## Point defects in crystals that contain niobium and their maximum gap near the Fermi level, maximum atomic spin moment and defect formation energy

For 10 point defects in crystals that contain niobium, the maximum gap near the Fermi level, maximum atomic spin moment and defect formation energy were calculated with PBEsol, using Quantum ESPRESSO 7.5, and the results are collected in the following table.

```
crystal      crystal structure                                      defect  max. gap near the Fermi level (eV)  max. spin moment of an atom (μB)  defect formation energy (eV)
ScNbO4                    P2/c         Sc-on-Nb antisite, cell of 24 atoms                               3.385                             0.315                          3.52
LiNbO3                     R3c                Li vacancy, cell of 39 atoms                               3.263                             0.096                          5.22
YNbO4                     C2/c                 Y vacancy, cell of 23 atoms                               2.872                             0.524                         14.89
HfNb2O6               P4_2/mnm                Hf vacancy, cell of 35 atoms                               2.075                             0.015                          4.13
ScNbGe2O8                  I-4  Ge vacancy (site 1 of 2), cell of 23 atoms                               2.030                             0.605                         10.94
LaNbSi2O8                I-4m2  Si vacancy (site 1 of 2), cell of 35 atoms                               2.028                             0.486                         11.61
NbBO4                 I4_1/amd                Nb vacancy, cell of 35 atoms                               1.844                             0.441                         17.40
NbCu3Se2S2                Cmm2                Nb vacancy, cell of 31 atoms                               0.910                             0.090                          5.45
NbVO5                       Cc           Cu interstitial, cell of 29 atoms                               0.618                             0.420                          0.77
Nb4Co4Sn3Pb              P-43m  Nb vacancy (site 1 of 2), cell of 23 atoms                               0.517                             0.255                          4.27
```

Of the crystals listed, the Sc-on-Nb antisite in ScNbO4 has the largest maximum gap near the Fermi level, 3.385 eV, and the Nb vacancy in Nb4Co4Sn3Pb the smallest, 0.517 eV. No clear connection between the maximum atomic spin moment and the maximum gap near the Fermi level can be seen among these crystals.